### Crystals of space group Pmc2_1: density, mean nearest-neighbour distance and lattice parameter b

The table below lists 11 crystals of space group Pmc2_1 with their density, mean nearest-neighbour distance and lattice parameter b, all calculated with GFN1-xTB in tblite 0.8.0.

| crystal | density (g/cm³) | mean nearest-neighbour distance (Å) | b (Å) |
|---|---|---|---|
| Cu2IBr | 5.103 | 2.58 | 7.288 |
| Cu2ICl | 4.790 | 2.48 | 7.057 |
| GaInP2 | 4.254 | 2.45 | 7.056 |
| AlInP2 | 3.564 | 2.43 | 6.978 |
| Ga2AsP | 4.393 | 2.45 | 6.953 |
| GaAlAs2 | 4.491 | 2.44 | 6.905 |
| AlGaAsP | 3.791 | 2.40 | 6.849 |
| GaAlP2 | 3.004 | 2.40 | 6.832 |
| Al2AsP | 3.095 | 2.39 | 6.776 |
| SiGe | 3.620 | 2.45 | 5.679 |
| W2SeS3 | 8.618 | 2.43 | 5.565 |

The extremes of the lattice parameter b are Cu2IBr at 7.288 Å and W2SeS3 at 5.565 Å. There is a tendency for the mean nearest-neighbour distance to be larger where the lattice parameter b is larger. AlInP2 has a larger lattice parameter b than SiGe (6.978 Å vs. 5.679 Å), yet the mean nearest-neighbour distance of AlInP2 is smaller: 2.43 Å vs. 2.45 Å.